**Films that contain oxygen: electron affinity and band gap**

For each of 7 films that contain oxygen, electron affinity and band gap are given. These were obtained with r2SCAN+rVV10, run in VASP 6.6.1. A separate LDA relaxation preceded these calculations.

| crystal | crystal structure | film | electron affinity (eV) | band gap (eV) |
|---|---|---|---|---|
| LiNb2HO6(0001) | – | 9 Å, H at the surface | 4.4 | 3.859 |
| KNO3(010) | Pnma | 10.6 Å | 3.5 | 2.935 |
| MgO(110) | zinc blende | 6.4 Å | 2.4 | 3.486 |
| SiO2(001) | P4_12_12 | 8.5 Å | 3.9 | 4.329 |
| RbLiO(11-20) | P6_3/mmc | 6.8 Å | 0.7 | 1.352 |
| Ta2O5(010) | Cmmm | 19.4 Å | 4.5 | 1.358 |
| TiO2(110) | I4_1/amd | 6.6 Å | 4.1 | 2.642 |

Ta2O5(010) has the largest electron affinity in the table, at 4.5 eV. RbLiO(11-20) has the smallest, at 0.7 eV. No clear relation between the electron affinity and the band gap is seen in this table.